For 11 crystals of four elements, the band gaps given below were obtained from DD-RSH-CAM+SOC calculations performed with the unnamed plane-wave code. Prior to these calculations, the geometries were relaxed with r2SCAN. The values of the mean atomic mass derive from the formula of each crystal, not from the calculations.

<table>
<tr><th>crystal</th><th>mean atomic mass (u)</th><th>band gap (eV)</th></tr>
<tr><td>Ba2ZrHfO6 (Fm-3m)</td><td>64.04</td><td>6.12</td></tr>
<tr><td>Ba2LaNbO6 (C2/m)</td><td>60.25</td><td>5.77</td></tr>
<tr><td>Ba2ZrSnO6 (Fm-3m)</td><td>58.06</td><td>7.27</td></tr>
<tr><td>Ba2ZrGeO6 (Fm-3m)</td><td>53.45</td><td>6.93</td></tr>
<tr><td>ZrHf2TiO8 (Immm)</td><td>52.01</td><td>5.46</td></tr>
<tr><td>SiSn2PbO8 (Cmmm)</td><td>50.06</td><td>3.18</td></tr>
<tr><td>Y2InCu3O6 (C2/m)</td><td>48.27</td><td>4.09</td></tr>
<tr><td>HfSiSn2O8 (Cmmm)</td><td>47.67</td><td>5.58</td></tr>
<tr><td>SiGeSn2O8 (Cmmm)</td><td>38.84</td><td>5.05</td></tr>
<tr><td>ZrTiGe2O8 (Immm)</td><td>34.36</td><td>4.32</td></tr>
<tr><td>ZrTiSi2O8 (Immm)</td><td>26.94</td><td>4.21</td></tr>
</table>

Of all entries, Ba2ZrSnO6 shows the largest band gap, 7.27 eV, and SiSn2PbO8 the smallest, 3.18 eV. There is a tendency for the mean atomic mass to increase along with the band gap: crystals with a larger band gap mostly have a higher mean atomic mass. One departure from the trend involves SiGeSn2O8 and SiSn2PbO8: SiGeSn2O8 has the larger band gap of the two (5.05 eV versus 3.18 eV) but the lower mean atomic mass (38.84 u versus 50.06 u). Those 4 crystals that contain barium show a mean band gap of 6.52 eV, whereas the others show 4.56 eV.